We calculated the mean nearest-neighbour distance and density of 10 crystals of space group P6_3/mcm with PBE, using CP2K, and collected the results in the table below. The mean atomic mass was not a result of the calculations but followed from the chemical formula.

```
crystal   mean atomic mass (u)  mean nearest-neighbour distance (Å)  density (g/cm³)
Hf5CuSn3                145.79                               2.8302             11.6
La5Sn3                  131.33                               3.3283              6.2
Nb3W2Si3                 91.33                               2.5971              9.7
Hf5CoSn3                145.28                               2.7854             11.6
Nb5C6                    48.78                               2.2178              6.7
Zr3W2Si3                 90.70                               2.6872              8.8
Ti3W2Si3                 74.44                               2.5514              8.1
Hf3W2Si3                123.43                               2.6565             12.3
Nb5Si3                   68.60                               2.6147              7.0
La5Pb3                  164.52                               3.3537              7.6
```

The largest mean nearest-neighbour distance in the table was found for La5Pb3, at 3.3537 Å, and the smallest for Nb5C6, at 2.2178 Å. Across the table, the mean nearest-neighbour distance and the mean atomic mass mostly increased together. One deviation concerned La5Sn3 and Hf5CuSn3. Although La5Sn3 had the larger mean nearest-neighbour distance, with 3.3283 Å against 2.8302 Å, its mean atomic mass (131.33 u) was lower than that of Hf5CuSn3 (145.79 u). The mean atomic mass of Hf3W2Si3 (123.43 u) and that of Nb5Si3 (68.60 u) differed clearly, although their mean nearest-neighbour distance was nearly the same, at 2.6565 Å and 2.6147 Å. The mean nearest-neighbour distance did not vary monotonically down the group in the series Ti3W2Si3 2.5514 Å, Zr3W2Si3 2.6872 Å, Hf3W2Si3 2.6565 Å.